### Table of elastic constant C11 and Poisson's ratio, crystals that contain nickel

The table lists elastic constant C11 and Poisson's ratio for 14 crystals that contain nickel, calculated with r2SCAN in the unnamed plane-wave code.

| crystal | structure | C11 (GPa) | Poisson's ratio |
|---|---|---|---|
| GaNi5P | P4/mmm | 314.43 | 0.2926 |
| Mn4Co3Ni | P4/mmm | 305.54 | 0.2617 |
| ThAl8Ni4 | I4/mmm | 295.45 | 0.2276 |
| Al4Ni3Ru | P4/mmm | 288.60 | 0.2683 |
| NiAs2 | Pa-3 | 279.40 | 0.2532 |
| Al2CoNi | Heusler | 278.32 | 0.2314 |
| NbAl5Ni2 | I4/mmm | 276.16 | 0.2316 |
| TaAlNiRu | P4mm | 266.75 | 0.3621 |
| NbNiMo2 | Heusler | 245.98 | 0.4023 |
| Mg2Ni3N | R-3m | 240.49 | 0.3332 |
| AlNiCu | P3m1 | 239.06 | 0.3262 |
| NiCu2Ag | P4/mmm | 196.69 | 0.3544 |
| Ti2Ni3S2 | R-3m | 191.93 | 0.3129 |
| AlNi2AgTe4 | I-42m | 72.20 | 0.4048 |

A higher Poisson's ratio generally goes with a lower elastic constant C11, though not in every case. The tendency does not hold for GaNi5P and Al2CoNi. Despite a higher Poisson's ratio (0.2926 against 0.2314), GaNi5P has a higher elastic constant C11, 314.43 GPa against 278.32 GPa.

TaAlNiRu is also an exception: it has the higher Poisson's ratio (0.3621 against 0.3129 for Ti2Ni3S2), yet its elastic constant C11 is higher, at 266.75 GPa against 191.93 GPa. NbNiMo2 and AlNi2AgTe4 have nearly the same Poisson's ratio (0.4023, 0.4048) but clearly different elastic constant C11 (245.98 GPa, 72.20 GPa). Of all entries, GaNi5P shows the highest elastic constant C11 (314.43 GPa) and AlNi2AgTe4 the lowest (72.20 GPa).